### Calculated shear modulus, maximum zone-centre phonon frequency without LO shift and elastic constant C12 for crystals of space group F-43m that contain silicon

For 11 crystals of space group F-43m that contain silicon, we calculated the shear modulus, maximum zone-centre phonon frequency without LO shift and elastic constant C12 with MACE-MPA-0 in MACE, and the results are collected below.

```
crystal,shear modulus (GPa),"max. phonon at Γ, no LO shift (cm⁻¹)",C12 (GPa)
MnCoRuSi,103,302,160
Mg4SiGeO8,101,745,101
FeCoRuSi,99,297,194
MnCoOsSi,98,291,172
NbFeCoSi,73,303,257
Mg4HfSiO8,69,786,112
MnFePdSi,49,257,139
SiGeO4,42,1115,113
Cd4SiSnO8,35,710,102
SnSiO4,25,1032,93
ZrSiO4,16,968,93
```

There is a general tendency here: where the elastic constant C12 is higher, the maximum zone-centre phonon frequency without LO shift is usually lower. One exception is NbFeCoSi against MnFePdSi: NbFeCoSi has the higher elastic constant C12 (257 GPa against 139 GPa), yet its maximum zone-centre phonon frequency without LO shift is higher, at 303 cm⁻¹ compared with 257 cm⁻¹. The same happens with SiGeO4 and Mg4SiGeO8: SiGeO4 has the higher elastic constant C12 (113 GPa vs 101 GPa), while its maximum zone-centre phonon frequency without LO shift (1115 cm⁻¹) is higher than that of Mg4SiGeO8 (745 cm⁻¹). The maximum zone-centre phonon frequency without LO shift ranges from 257 cm⁻¹ for MnFePdSi up to 1115 cm⁻¹ for SiGeO4.